Table of formation energy and minimum optical phonon frequency for crystals that contain aluminium

Calculations with PET-OMat-S, performed in UPET, provide the formation energy and minimum optical phonon frequency of the 10 crystals that contain aluminium tabulated below.

```
crystal   structure  formation energy (eV/atom)  min. optical phonon at Γ (cm⁻¹)
TaAlFe2     Heusler                      -0.446                            209.1
Ti2AlPt      I4/mmm                      -0.687                            123.4
Al3Cu2Rh     P4/mmm                      -0.497                            110.9
Al5Mo3       P4/mmm                      -0.118                             89.2
AlBSbN         Pmm2                       0.013                             51.1
Al2CoNi      Pmn2_1                      -0.316                             65.7
TiAlMo         P3m1                       0.015                            -85.8
ZrAlInC       P-6m2                      -0.283                            -26.4
TiAlCoNi       Pmmm                      -0.511                            136.7
TiAl5Rh      P4/mmm                      -0.557                            160.9
```

Of all crystals listed, TaAlFe2 shows the highest minimum optical phonon frequency (209.1 cm⁻¹). At the other end of the range stands TiAlMo, with -85.8 cm⁻¹. The formation energy and the minimum optical phonon frequency show a broad tendency to run in opposite directions. Crystals with a higher formation energy mostly have a lower minimum optical phonon frequency. Against this tendency, TaAlFe2 has a higher formation energy than Ti2AlPt (-0.446 eV/atom and -0.687 eV/atom) but a higher minimum optical phonon frequency (209.1 cm⁻¹ and 123.4 cm⁻¹).

The phonon frequencies are listed in the table, where imaginary values are reported as negative numbers. Any such value implies that the structure is unstable in this configuration.